# Carbon-doped crystals and their distance to the site's neighbours and substitution energy

The distance to the site's neighbours and substitution energy shown here for 11 carbon-doped crystals were not measured but calculated, with r2SCAN as implemented in VASP 6.6.1.

| crystal | crystal structure | defect | mean distance to neighbours (Å) | substitution energy (eV) |
|---|---|---|---|---|
| BN | zinc blende | C-doped, cell of 54 atoms | 1.5775 | 4.72 |
| YSc4N5 | R-3m | C-doped, cell of 30 atoms | 2.3646 | 4.32 |
| YScInN3 | I4mm | C-doped, cell of 30 atoms | 2.3854 | 3.37 |
| Si3Ge3N8 | Pm | C-doped, cell of 28 atoms | 1.8459 | 3.25 |
| Sc3ZrN4 | Pm-3m | C-doped, cell of 32 atoms | 2.2633 | 2.95 |
| SiGe7 | Amm2 | C-doped, cell of 32 atoms | 2.0891 | 2.16 |
| Ti2N | P4_2/mnm | C-doped, cell of 24 atoms | 2.1019 | 1.97 |
| HfTi3N4 | R-3m | C-doped, cell of 32 atoms | 2.1677 | 1.54 |
| TiN | rock salt | C-doped, cell of 32 atoms | 2.1027 | 1.54 |
| ZrHf3N4 | P4/mmm | C-doped, cell of 32 atoms | 2.2468 | 1.35 |
| TaWN2 | P-6m2 | C-doped, cell of 36 atoms | 2.2046 | −0.13 |

The substitution energy ranged from −0.13 eV for C-doped TaWN2 to 4.72 eV for C-doped BN. Ordering the crystals by substitution energy did not bring their distance to the site's neighbours into any evident pattern. Only neutral defects were considered, and the pure elements served as the reservoir for exchanged atoms.